# Crystals of two elements compared by mean nearest-neighbour distance and maximum zone-centre phonon frequency without LO shift

Below are mean nearest-neighbour distance and maximum zone-centre phonon frequency without LO shift of 9 crystals of two elements. None of the values is measured. They were computed in VASP with revTPSS.

```
crystal	structure	mean nearest-neighbour distance (Å)	max. phonon at Γ, no LO shift (cm⁻¹)
BaF2	fluorite	2.6984	243.44
GaAs	zinc blende	2.4563	259.95
HfO2	P4_2/nmc	2.0667	666.95
YAs	rock salt	2.8981	186.12
AlRu	CsCl type	2.5822	327.46
NiSi2	fluorite	2.3272	340.00
CoPt	CsCl type	2.5786	222.71
AgCl	rock salt	2.7605	118.06
CdS	wurtzite	2.5558	285.03
```

The mean nearest-neighbour distance and the maximum zone-centre phonon frequency without LO shift tend to move in opposite directions. Crystals with a larger mean nearest-neighbour distance mostly have a lower maximum zone-centre phonon frequency without LO shift. Compare AlRu with GaAs. The mean nearest-neighbour distance of AlRu is larger, at 2.5822 Å against 2.4563 Å. The maximum zone-centre phonon frequency without LO shift of AlRu is higher, at 327.46 cm⁻¹ against 259.95 cm⁻¹. This breaks the trend.